**Maximum atomic spin moment, Debye temperature and elastic constant C13 of crystals that contain manganese**

Each row of the table is one of 9 crystals that contain manganese, and the columns give the maximum atomic spin moment, Debye temperature and elastic constant C13. These numbers were not measured but calculated, with PBEsol in the unnamed code.

```json
[
  {"crystal": "MnFeF6", "structure": "R-3", "max. spin moment of an atom (μB)": 3.63, "elastic Debye temperature (K)": 360.9, "C13 (GPa)": 7.46},
  {"crystal": "TiMnF6", "structure": "R-3", "max. spin moment of an atom (μB)": 4.29, "elastic Debye temperature (K)": 329.5, "C13 (GPa)": 9.18},
  {"crystal": "Mn3Ge2Pb", "structure": "P6/mmm", "max. spin moment of an atom (μB)": 2.02, "elastic Debye temperature (K)": 397.6, "C13 (GPa)": 72.85},
  {"crystal": "Mn3CdGe2", "structure": "P6/mmm", "max. spin moment of an atom (μB)": 2.33, "elastic Debye temperature (K)": 381.3, "C13 (GPa)": 91.33},
  {"crystal": "La2MnCdO6", "structure": "R-3", "max. spin moment of an atom (μB)": 2.51, "elastic Debye temperature (K)": 321.2, "C13 (GPa)": 91.44},
  {"crystal": "La2MnNiO6", "structure": "R-3", "max. spin moment of an atom (μB)": 2.65, "elastic Debye temperature (K)": 435.5, "C13 (GPa)": 131.11},
  {"crystal": "MnCo5Ni2", "structure": "I4/mmm", "max. spin moment of an atom (μB)": 2.45, "elastic Debye temperature (K)": 530.3, "C13 (GPa)": 166.44},
  {"crystal": "MnB", "structure": "I4_1/amd", "max. spin moment of an atom (μB)": 1.48, "elastic Debye temperature (K)": 849.2, "C13 (GPa)": 169.83},
  {"crystal": "Mn4FeCo3", "structure": "P4/mmm", "max. spin moment of an atom (μB)": 2.69, "elastic Debye temperature (K)": 536.0, "C13 (GPa)": 185.69}
]
```

In this table, a higher elastic constant C13 mostly comes with a higher Debye temperature. We should read this as a tendency, since not every pair of crystals follows it. We can see an exception when we compare La2MnCdO6 with MnFeF6. La2MnCdO6 has the higher elastic constant C13 (91.44 GPa against 7.46 GPa), and yet its Debye temperature of 321.2 K is lower than the 360.9 K of MnFeF6.